# Point defects in crystals that contain tantalum: change in volume per atom, density of states near the Fermi level and distance to the site's neighbours

Below are 16 point defects in crystals that contain tantalum with their change in volume per atom, density of states near the Fermi level and distance to the site's neighbours. The values come from calculations with PBE, run in VASP 6.6.1.

| crystal | crystal structure | defect | change in volume (%) | DOS within 0.4 eV of the Fermi level (states/eV per atom) | mean distance to neighbours (Å) |
|---|---|---|---|---|---|
| Ta5Al2C3 | R-3m | 16.7% Ge | -0.322 | 0.28 | 2.97 |
| Ta | bcc | 12.5% Mo | -1.837 | 1.22 | 2.86 |
| TaP | WC type | Pb-doped, cell of 36 atoms | 2.365 | 0.29 | 2.71 |
| TaNbP2 | P-6m2 | V-doped, cell of 36 atoms | -0.746 | 0.26 | 2.49 |
| TiTaC2 | R-3m | P-doped, cell of 28 atoms | 3.342 | 0.32 | 2.38 |
| HfTa2Nb4N7 | C2/m | Bi-doped, cell of 42 atoms | 2.816 | 0.35 | 2.37 |
| Ta2AlMoN2 | P4mm | O-doped, cell of 24 atoms | 0.215 | 0.54 | 2.30 |
| Hf2Ta2CN3 | P-6m2 | Mo-doped, cell of 32 atoms | -0.742 | 0.32 | 2.30 |
| ZrTa2Nb3N6 | Amm2 | 8.33% O | 0.379 | 0.25 | 2.27 |
| TaNbC | P3m1 | 25% Hf | 1.640 | 0.43 | 2.27 |
| ZrTa4C5 | R-3m | 8.33% W | -0.417 | 0.31 | 2.24 |
| ZrTa2WC4 | Cmmm | Mo-doped, cell of 32 atoms | -0.010 | 0.32 | 2.22 |
| TaVC2 | R-3m | 14.3% Mo | 0.991 | 0.43 | 2.18 |
| Na2TaZnO4 | P-6m2 | 25% N | -5.697 | 0.12 | 2.06 |
| BaSrTa2O6 | P4/mmm | 4.17% N | 0.014 | 0.24 | 2.01 |
| TaSiC2 | P6_3mc | 25% N | -2.457 | 0.36 | 1.87 |

The change in volume per atom is largest for P-doped TiTaC2 (3.342 %) and smallest for Na2TaZnO4 with 25% N (-5.697 %). The distance to the site's neighbours varies without a clear pattern as the change in volume per atom changes.